The values of Young's modulus and minimum optical phonon frequency in this table are calculated, not measured. They come from LDA runs in VASP for 9 crystals that contain gallium. The mean atomic mass is not a calculated result. It follows from the formula.

```
crystal	structure	mean atomic mass (u)	Young's modulus (GPa)	min. optical phonon at Γ (cm⁻¹)
AlGa2N3	P3m1	35	290.47	122.95
Li3AlGa2O6	C2/m	24	238.38	162.86
AlGa2As3	P3m1	65	110.57	58.46
Al3Ga2As5	R3m	60	107.49	47.37
AlGa3SbAs3	Pmm2	73	101.11	56.98
Al2Ga2InAs5	Imm2	68	99.31	50.38
Al2GaSbP2	P3m1	51	96.90	54.19
GaAlSb2	P3m1	85	77.55	41.40
AlGaIn2Sb4	Pmm2	102	66.34	41.00
```

The highest Young's modulus here is 290.47 GPa, for AlGa2N3. The lowest is 66.34 GPa, for AlGaIn2Sb4. Sorting by minimum optical phonon frequency roughly sorts by Young's modulus in the same direction. The match is not exact. Al2GaSbP2 and Al3Ga2As5 do not fit the tendency. The minimum optical phonon frequency is 54.19 cm⁻¹ for Al2GaSbP2 and 47.37 cm⁻¹ for Al3Ga2As5. The Young's modulus is 96.90 GPa for Al2GaSbP2 and 107.49 GPa for Al3Ga2As5, so the Young's modulus of Al2GaSbP2 is lower. Averaged over the 4 crystals that contain antimony, the Young's modulus is 85.47 GPa. Averaged over all others, it is 169.24 GPa.